### Crystals that contain aluminium: formation energy and volume per atom

The table below holds the formation energy and volume per atom for 14 crystals that contain aluminium. All values are computed with r2SCAN in VASP 6.6.1.

```
crystal,structure,formation energy (eV/atom),volume per atom (Å³)
ScAl2GaP4,Pm,-0.7456,21.7
HfTi2AlN,Cmcm,-1.1038,14.7
Al5InSbAs5,Pm,-0.5025,24.8
AlIn2AsN4,Pm,-0.1862,14.1
AlInSe2,Pmmm,-0.5737,24.0
Al2TeS2,I4_1md,-1.0446,25.7
GaAlSb2,R3m,-0.2421,29.2
La2Al3BiO9,P-3m1,-3.2087,10.8
Al3Ga3AsP5,P3m1,-0.6019,20.8
Al8FeRuOs2,Pm,-0.4864,13.7
AlGaAg2S4,P222_1,-0.7802,21.3
Ti3AlGe,Pm-3m,0.2309,20.2
YAlIn2N4,C2/m,-0.7020,12.2
KZr2AlO6,Pmmm,-3.1133,14.4
```

Of all the crystals here, GaAlSb2 has the largest volume per atom (29.2 Å³) and La2Al3BiO9 the smallest volume per atom (10.8 Å³). Knowing the formation energy of a crystal in this table tells little about its volume per atom. I split the table into the 3 crystals that contain nitrogen and the others. The mean volume per atom is 13.7 Å³ for the first group and 20.6 Å³ for the second.